### Crystals that contain chlorine: elastic constant C33, density, elastic constant C12 and elastic constant C13

Below are the elastic constant C33, density, elastic constant C12 and elastic constant C13 of 6 crystals that contain chlorine, all computed with SevenNet-l3i5 using SevenNet 0.13.0.

```
crystal              C33 (GPa)  density (g/cm³)  C12 (GPa)  C13 (GPa)
Ni2NCl (P4_2)              124              4.9         67         83
Pt2NCl (P4_2)               96              8.4         44         34
Sc2Co2N3Cl3 (P-6m2)         81              3.8        170         35
Cs2LiLuCl6 (R-3m)           35              3.6         12         10
Cs2CdCl4 (I4/mmm)           30              3.5          8         10
RbS3Cl (R3m)                23              2.2         35          9
```

The density ranges from 2.2 g/cm³ for RbS3Cl to 8.4 g/cm³ for Pt2NCl. Crystals with a higher elastic constant C33 mostly have a higher density as well. Not all crystals follow this. Ni2NCl has a higher elastic constant C33 than Pt2NCl (124 GPa against 96 GPa) but a lower density (4.9 g/cm³ against 8.4 g/cm³). Crystals that contain nitrogen (3 in the table) average 5.7 g/cm³ in density, the rest 3.1 g/cm³.